### Computed work function, density of states near the Fermi level and maximum atomic spin moment of films that contain sulfur

This table covers 11 films that contain sulfur. Their work function, density of states near the Fermi level and maximum atomic spin moment were obtained from calculations with PBE in VASP.

```
crystal	crystal structure	film	work function (eV)	DOS within 0.2 eV of the Fermi level (states/eV per atom)	max. spin moment of an atom (μB)
Mn2HgS3(100)	Imm2	6.1 Å	4.732	0.160	4.27
CrS2(110)	I-42d	7.2 Å	5.666	0.331	2.40
TiCrS2(10-10)	P-3m1	5.9 Å	4.463	0.350	3.37
V2SO3(100)	–	9 Å, S at the surface	5.875	0.380	1.42
NaCr2S4(110)	P2/m	11.9 Å	4.910	0.380	2.76
KTiS2(11-20)	R-3m	7.3 Å	2.942	0.423	0.96
Ti3Nb3S2O10(100)	–	10 Å, S at the surface	5.262	0.454	0.65
La2NiS4(100)	I4/mmm	9.4 Å	5.127	0.478	0.99
Ti3SeS2(10-10)	–	8 Å, Se at the surface	4.027	0.911	0.57
KNi2S2(101)	I4/mmm	11.0 Å	4.223	0.999	0.56
Ti3Se2S(001)	–	9 Å, S at the surface	3.880	1.011	0.65
```

As the density of states near the Fermi level increases, the maximum atomic spin moment tends to decrease. One departure from the trend concerns Ti3Se2S(001) and Ti3SeS2(10-10). The density of states near the Fermi level is 1.011 states/eV per atom for Ti3Se2S(001) and 0.911 states/eV per atom for Ti3SeS2(10-10), while the maximum atomic spin moment is 0.65 μB and 0.57 μB respectively, so the maximum atomic spin moment of Ti3Se2S(001) is larger. The 3 crystals that contain chromium have a mean maximum atomic spin moment of 2.84 μB. For the others, the mean is 1.26 μB.